Table of crystals of space group P-3m1 with their density, transverse speed of sound, Poisson's ratio and shear modulus

This covers 10 crystals of space group P-3m1. The density, transverse speed of sound, Poisson's ratio and shear modulus in the table were all obtained from MACE-MPA-0 calculations in MACE.

```json
[
  {"crystal": "Al3Rh2Ir", "density (g/cm³)": 9.771, "transverse speed of sound (km/s)": 3.28, "Poisson's ratio": 0.2933, "shear modulus (GPa)": 105.32},
  {"crystal": "BaSr2Ti3O9", "density (g/cm³)": 5.294, "transverse speed of sound (km/s)": 4.49, "Poisson's ratio": 0.2454, "shear modulus (GPa)": 106.60},
  {"crystal": "Hf2GeO6", "density (g/cm³)": 9.354, "transverse speed of sound (km/s)": 3.19, "Poisson's ratio": 0.3200, "shear modulus (GPa)": 94.89},
  {"crystal": "LuY", "density (g/cm³)": 7.151, "transverse speed of sound (km/s)": 1.79, "Poisson's ratio": 0.2996, "shear modulus (GPa)": 22.94},
  {"crystal": "Al3Co2Ir", "density (g/cm³)": 8.710, "transverse speed of sound (km/s)": 3.50, "Poisson's ratio": 0.2784, "shear modulus (GPa)": 106.67},
  {"crystal": "TiVN2", "density (g/cm³)": 5.666, "transverse speed of sound (km/s)": 4.98, "Poisson's ratio": 0.2971, "shear modulus (GPa)": 140.44},
  {"crystal": "LuY2N3", "density (g/cm³)": 7.598, "transverse speed of sound (km/s)": 4.04, "Poisson's ratio": 0.1917, "shear modulus (GPa)": 123.79},
  {"crystal": "Ti3Be2Ga", "density (g/cm³)": 4.699, "transverse speed of sound (km/s)": 3.08, "Poisson's ratio": 0.3516, "shear modulus (GPa)": 44.65},
  {"crystal": "Al3Rh2Ru", "density (g/cm³)": 7.952, "transverse speed of sound (km/s)": 4.02, "Poisson's ratio": 0.2452, "shear modulus (GPa)": 128.78},
  {"crystal": "Zr3C2N", "density (g/cm³)": 6.720, "transverse speed of sound (km/s)": 5.21, "Poisson's ratio": 0.2191, "shear modulus (GPa)": 182.64}
]
```

Of all the crystals listed, Zr3C2N has the highest transverse speed of sound and LuY the lowest transverse speed of sound: 5.21 km/s and 1.79 km/s, respectively. Going up in shear modulus, the transverse speed of sound mostly goes up as well: a higher shear modulus tends to come with a higher transverse speed of sound. Al3Rh2Ru and BaSr2Ti3O9 go against it. The shear modulus of Al3Rh2Ru is higher than that of BaSr2Ti3O9 (128.78 GPa and 106.60 GPa), but the transverse speed of sound of Al3Rh2Ru is lower: 4.02 km/s compared with 4.49 km/s. Taking the 3 crystals that contain nitrogen as one group, their mean transverse speed of sound is 4.74 km/s, while the other crystals average 3.34 km/s.